# A look at densities of states near the Fermi level in crystals that contain yttrium

None of the numbers below were measured. The densities of states near the Fermi level of these 9 crystals that contain yttrium were calculated with PBE in VASP 6.6.1. The mean atomic mass is simply worked out from the formula, not calculated like the other properties.

| crystal | mean atomic mass (u) | DOS within 0.2 eV of the Fermi level (states/eV per atom) |
|---|---|---|
| YCo2B2 (I4/mmm) | 45.68 | 0.34 |
| YPt2Sb2 (I4/mmm) | 144.52 | 0.36 |
| CsYCd8 (C2/m) | 112.11 | 0.48 |
| Y2Re4SiGeC2 (Amm2) | 104.74 | 0.50 |
| CsYMg8 (C2/m) | 41.63 | 0.79 |
| YFe2 (cubic Laves) | 66.87 | 1.08 |
| LiYTa (P6_3/mmc) | 92.27 | 1.26 |
| YScPb (I4/mmm) | 113.69 | 1.34 |
| Y3Ag2 (P4/mbm) | 96.49 | 1.44 |

Y3Ag2 has the highest density of states near the Fermi level in the table, at 1.44 states/eV per atom, and YCo2B2 the lowest, at 0.34 states/eV per atom. Whatever the density of states near the Fermi level, the mean atomic mass seems to go its own way in this table.